The table below gives the band gaps of 15 crystals that contain scandium, calculated with mBJ in VASP. Each structure had already been relaxed with r2SCAN, and these calculations were performed on the resulting geometries. Of the quantities tabulated, only the mean atomic mass is obtained from the formula rather than calculated.

```
crystal	structure	mean atomic mass (u)	band gap (eV)
Lu2YSc3O9	P3m1	47.8	4.481
ScTaO4	P2_1	48.3	4.458
La2ScAlS6	P4/mmm	54.2	1.157
YScAl2O6	Imm2	28.4	4.953
La2ScAlO6	C2/m	44.6	4.300
YSc4GaN6	Cm	35.2	1.431
ScTaO4	Cmc2_1	48.3	4.839
Sc3Ga2N5	I4/mmm	34.4	1.491
YScInN3	P3m1	48.5	2.045
YSc2Al3N6	Amm2	28.7	1.798
La4LuSc3O12	P-1	52.9	4.183
ScGaIn2O6	Cm	44.0	3.993
YSc4GaN6	P2/m	35.2	1.308
ScAlCu2O4	C2/m	32.9	2.154
Cs2LiScCl6	R-3m	53.0	4.631
```

At 4.953 eV, the band gap of YScAl2O6 exceeds that of every other entry, and at 1.157 eV, the band gap of La2ScAlS6 is below all the rest. The mean atomic mass and the band gap do not appear to be related in any consistent way here. YScAl2O6 and YSc2Al3N6 are practically level in mean atomic mass, with 28.4 u and 28.7 u, yet their band gap differs clearly, being 4.953 eV for the former and 1.798 eV for the latter. Splitting the table, the 5 entries that contain nitrogen average 1.615 eV in band gap, compared with 3.915 eV for the others.